Density of states near the Fermi level, formation energy and mean nearest-neighbour distance of crystals that contain silicon

This data set holds 12 crystals that contain silicon with their density of states near the Fermi level, formation energy and mean nearest-neighbour distance, all calculated with r2SCAN using VASP.

\begin{tabular}{lrrr}
\hline
crystal & DOS within 0.2 eV of the Fermi level (states/eV per atom) & formation energy (eV/atom) & mean nearest-neighbour distance (Å) \\
\hline
SiSn2Pb5 (R3m) & 0.2 & 0.22 & 2.827 \\
TiMoSi3Ge (Amm2) & 0.4 & -0.32 & 2.629 \\
ZrWMo2Si4 (Pmm2) & 0.5 & -0.18 & 2.535 \\
LiRh2Si2 (P4/mbm) & 0.2 & -0.79 & 2.493 \\
Si3Ge4Sn3 (Cm) & 0.0 & 0.09 & 2.477 \\
NiRuSi2 (P4/mmm) & 0.3 & -0.43 & 2.455 \\
Ni3PdSiGe3 (Pm) & 0.3 & -0.33 & 2.355 \\
Ni3PtSiGe3 (Pm) & 0.3 & -0.37 & 2.355 \\
FeNiSi4 (P4/mmm) & 0.4 & -0.29 & 2.303 \\
CoSi (NiAs type) & 0.5 & -0.23 & 2.301 \\
Hf2NbSiC4 (P3m1) & 0.4 & -0.23 & 2.032 \\
HfSiC2 (Pmm2) & 0.3 & 0.41 & 1.834 \\
\hline
\end{tabular}

The formation energy ranged from −0.79 eV/atom for LiRh2Si2 to 0.41 eV/atom for HfSiC2. In this set, the mean nearest-neighbour distance did not follow the formation energy in any clear way.